I calculated the minimum direct gap and energy above the bulk for 18 sheets that contain selenium with rev-vdW-DF2, using Quantum ESPRESSO 7.5, and put the results in the table below.

```
crystal                form  minimum direct gap (eV)  energy above the bulk (J/m²)
GeSn3Se4       single layer                    0.681                          0.50
GaInSeS            3 layers                    0.947                          0.20
Sb4Te5Se           2 layers                    0.401                          0.36
Pb4TeSe2S          2 layers                    0.952                          0.44
Ge2TeSe            3 layers                    0.463                          0.45
Ti2Tl2AsPSe10  single layer                    1.054                          0.28
Bi2Te2Se       single layer                    1.250                          0.36
ZrSn2Se6       single layer                    0.670                          0.29
Ge2Sb4Te7Se    single layer                    0.653                          0.40
MoSe2          single layer                    1.511                          0.36
PtSnSe3S       single layer                    1.168                          0.33
GaIn5Se4S2     single layer                    1.582                          0.25
AlInTeSe           3 layers                    0.483                          0.27
BiSbTeSe2          2 layers                    0.594                          0.32
Ge2Bi2Se5          2 layers                    0.439                          0.31
GeSn2Se6           2 layers                    0.538                          0.29
Sc2Te2Se           2 layers                    0.931                          0.35
Mo2SeS3        single layer                    1.667                          0.37
```

As far as this table goes, the energy above the bulk doesn't follow the minimum direct gap in any consistent way. With 0.947 eV and 0.952 eV, GaInSeS and Pb4TeSe2S are almost level in minimum direct gap. Their energy above the bulk is another matter: 0.20 J/m² against 0.44 J/m².